Calculated maximum gap near the Fermi level and maximum atomic spin moment of point defects in crystals that contain cadmium

We calculated the maximum gap near the Fermi level and maximum atomic spin moment of 9 point defects in crystals that contain cadmium with r2SCAN+rVV10, using the unnamed plane-wave code, and the results are listed below.

\begin{tabular}{lrrrr}
\hline
crystal & crystal structure & defect & max. gap near the Fermi level (eV) & max. spin moment of an atom (μB) \\
\hline
CdGeP2 & I-42d & Co-doped, cell of 32 atoms & 0.286 & 1.0 \\
Mg3Zn2CdO6 & P31m & Cu-doped, cell of 36 atoms & 0.658 & 0.6 \\
CdSiN2 & Pna2\_1 & C-doped, cell of 32 atoms & 0.990 & 0.4 \\
MgZn3Cd2O6 & Cm & Cd vacancy (site 2 of 2), cell of 35 atoms & 1.073 & 0.3 \\
Ga4CdO7 & C2/c & Hg-doped, cell of 24 atoms & 1.614 & 0.5 \\
CdPbSeS & R3m & Pb vacancy, cell of 27 atoms & 1.666 & 0.0 \\
Cd2SiGeO6 & R3 & Cd-on-Ge antisite, cell of 40 atoms & 1.840 & 0.2 \\
MgZnCd2S4 & P3m1 & Mn-doped, cell of 32 atoms & 1.874 & 4.2 \\
CdSiSnO5 & C2/c & Cd vacancy, cell of 47 atoms & 2.416 & 0.8 \\
\hline
\end{tabular}

We do not see any clear link between maximum gap near the Fermi level and maximum atomic spin moment for these crystals. The maximum atomic spin moment ranges from 0.0 μB for the Pb vacancy in CdPbSeS up to 4.2 μB for Mn-doped MgZnCd2S4.